The table lists the change in volume per atom and substitution energy of 10 chlorine-doped crystals, as calculated with PBE in GPAW.

```
crystal    crystal structure                      defect  change in volume (%)  substitution energy (eV)
Co2B                  I4/mcm  Cl-doped, cell of 24 atoms                 4.677                      4.58
Hf2S                P6_3/mmc  Cl-doped, cell of 24 atoms                 0.061                      1.79
Li2Se           antifluorite  Cl-doped, cell of 48 atoms                 0.168                      1.29
Hf2Si2SeS               P4mm  Cl-doped, cell of 24 atoms                 1.498                      0.87
ZrSiS                 P4/nmm  Cl-doped, cell of 24 atoms                 0.473                      0.86
Na2Ga2Se3               C2/m  Cl-doped, cell of 28 atoms                 1.384                      0.38
Ge4TeSe2S                R3m  Cl-doped, cell of 32 atoms                 0.879                      0.33
Cu3BiS3           P2_12_12_1  Cl-doped, cell of 28 atoms                 0.177                      0.29
Se                      Pbam  Cl-doped, cell of 32 atoms                 1.060                     -0.09
SnPbSeS                 Pmm2  Cl-doped, cell of 32 atoms                 0.476                     -0.23
```

In this set of crystals, the substitution energy does not follow the change in volume per atom in any recognizable way. The mean substitution energy is 0.42 eV for the 6 crystals that contain selenium and 1.88 eV for the others.

Only neutral defects are treated here, and the energies assume that atoms are exchanged with the pure elements.